Calculated minimum direct gap and effective hole mass for crystals of space group P3m1

GPAW with local orbitals was used with LDA for all entries. The table holds minimum direct gap and effective hole mass. It covers 8 crystals of space group P3m1. Before these calculations, the structures were relaxed. The method for that step was r2SCAN+D3(BJ).

| crystal | minimum direct gap (eV) | hole mass (mₑ) |
|---|---|---|
| PtSnS4 | 1.42 | 1.323 |
| Zr2Sn2SeS7 | 1.16 | 0.562 |
| Hf2Sn2SeS7 | 1.21 | 0.529 |
| ScAlSe3 | 1.04 | 0.431 |
| Ga3InS4 | 1.10 | 0.355 |
| Ga3In5S8 | 0.68 | 0.267 |
| Ga3InSe4 | 0.46 | 0.161 |
| Ga4TeSe3 | 0.41 | 0.156 |

The effective hole mass tends to follow the minimum direct gap. Crystals whose minimum direct gap is larger mostly have an effective hole mass that is larger. An exception is Hf2Sn2SeS7 compared with Zr2Sn2SeS7. Its minimum direct gap is larger: 1.21 eV versus 1.16 eV. Its effective hole mass is smaller: 0.529 mₑ versus 0.562 mₑ.